### The formation energy and density of states near the Fermi level of crystals that contain sulfur

Calculations with PBE+D3(BJ), run in GPAW, supply the formation energy and density of states near the Fermi level of the 14 crystals that contain sulfur in the table. Unlike the other columns, the mean atomic mass needs no calculation, since the formula fixes it.

```
crystal,structure,mean atomic mass (u),formation energy (eV/atom),DOS within 0.2 eV of the Fermi level (states/eV per atom)
HfTeS,P3m1,113,-1.249,0.221
VSn2Se3S3,P3m1,69,-0.518,0.254
Ti3Se5S,P3m1,63,-1.175,0.303
GaCuS2,P-6m2,49,-0.330,0.357
LiTi3S6,P-3m1,34,-1.510,0.358
Ag2PS4N,Cm,49,0.184,0.395
NbWS4,P-6m2,67,-1.061,0.422
TaVSnS6,P312,60,-0.812,0.528
HfMoS4,Pm,67,-1.140,0.544
TiVTe2S2,P3m1,70,-0.795,0.560
PtSeS,P6_3mc,102,0.055,0.575
VInSe2S2,P3m1,65,-0.420,0.582
LaVS4,P2/m,53,-1.252,0.675
RuS2,CdI2 type,55,-0.333,1.185
```

Of all entries, Ag2PS4N shows the highest formation energy (0.184 eV/atom), while LiTi3S6 shows the lowest (−1.510 eV/atom). In this set, the formation energy does not follow the density of states near the Fermi level in any recognizable way. The 3 crystals that contain titanium have a mean formation energy of −1.160 eV/atom, the others one of −0.625 eV/atom. GaCuS2 and LiTi3S6 have nearly the same density of states near the Fermi level, 0.357 states/eV per atom and 0.358 states/eV per atom, but their formation energy differs clearly: −0.330 eV/atom against −1.510 eV/atom.